## Table of formation energy, Young's modulus and volume per atom for crystals that contain zinc

The following 11 crystals that contain zinc were calculated with PET-OMat-S, using UPET. For each crystal the table shows the formation energy, Young's modulus and volume per atom.

| crystal | formation energy (eV/atom) | Young's modulus (GPa) | volume per atom (Å³) |
|---|---|---|---|
| Mg3ZnSe4 (R-3m) | −1.0158 | 77.5 | 20.551 |
| Zn3SeS2 (Imm2) | −0.7779 | 81.2 | 21.283 |
| GdZn2AgPt2 (Imm2) | −0.6938 | 120.7 | 17.577 |
| MnZnCdSe3 (Imm2) | −0.5747 | 46.6 | 26.290 |
| ScZnNi (Cmcm) | −0.4770 | 120.0 | 15.585 |
| Zn5FeTe6 (P3m1) | −0.3374 | 48.0 | 29.509 |
| Zn2Ni3Pt (C2/m) | −0.2284 | 155.6 | 12.521 |
| LiZn3Ag4 (Im-3m) | −0.1330 | 58.4 | 15.992 |
| Zn6WTeN8 (Pm) | −0.0501 | 167.8 | 12.804 |
| ZnSiSb2 (I-42d) | 0.0408 | 76.9 | 28.350 |
| Zn3Cd3P4 (P-43m) | 0.0660 | 46.3 | 21.521 |

The Young's modulus ranges from 46.3 GPa for Zn3Cd3P4 to 167.8 GPa for Zn6WTeN8. Crystals with a higher Young's modulus mostly have a smaller volume per atom, though this is a tendency and not a strict rule. Zn3SeS2 and LiZn3Ag4 go against this trend. Zn3SeS2 has the higher Young's modulus of the two (81.2 GPa against 58.4 GPa), yet its volume per atom (21.283 Å³) is larger than that of LiZn3Ag4 (15.992 Å³).